I calculated the maximum atomic spin moment and maximum gap near the Fermi level of 9 point defects in crystals that contain barium with r2SCAN, using VASP, and collect the results in the table below. I took the crystal structures from earlier relaxations performed with PBE.

```
crystal,crystal structure,defect,max. spin moment of an atom (μB),max. gap near the Fermi level (eV)
BaHgGeSe4,Ama2,"B-doped, cell of 28 atoms",0.284,1.148
BaI2,P-62m,16.7% Se,0.377,1.981
Ba2ZrHfO6,P4/mmm,16.7% Cl,0.145,1.894
BaSnO3,cubic perovskite,"V-doped, cell of 40 atoms",0.989,1.772
BaTiO3,C222_1,"Ti-on-Ba antisite (site 1 of 2), cell of 30 atoms",0.810,2.379
BaFe2S4,I4/m,"Fe interstitial, cell of 29 atoms",3.227,0.300
BaSrTi2O6,R3m,"Ti vacancy (site 1 of 2), cell of 29 atoms",0.803,1.784
BaZrO3,R-3m,"14.3% Bi, −2% biaxial strain in the (111) plane",0.166,1.765
Ba2SnPbO6,C2/m,"Ba vacancy, cell of 29 atoms",0.168,1.325
```

Knowing the maximum atomic spin moment of a crystal here gives no clear indication of its maximum gap near the Fermi level. I find the largest maximum atomic spin moment for the Fe interstitial in BaFe2S4 (3.227 μB) and the smallest maximum atomic spin moment for Ba2ZrHfO6 with 16.7% Cl (0.145 μB).